Here we summarize PBE+D3(BJ) calculations in Quantum ESPRESSO 7.5 of the minimum direct gaps for 8 crystals that contain oxygen. The crystal structures were relaxed beforehand with PBEsol. The column with the mean atomic mass needs no calculation, since it follows from the formula.

```
crystal     structure  minimum direct gap (eV)  mean atomic mass (u)
LaCuC2O6          R-3                      1.2                 32.25
CuAsC2O6          R-3                      1.0                 25.85
SiGeO4         P2_1/c                      3.1                 27.45
Ba2CaB2O6        C2/m                      4.3                 39.30
Ba6SiGeO10      I-42m                      3.3                 60.26
Mg3CdO4         Pm-3m                      3.2                 31.17
SiO2               P1                      5.7                 20.03
SnSiO4         I4_1md                      2.5                 35.13
```

Of all the crystals listed, SiO2 has the largest minimum direct gap (5.7 eV) and CuAsC2O6 the smallest (1.0 eV). In this table there is no clear relation between the mean atomic mass and the minimum direct gap.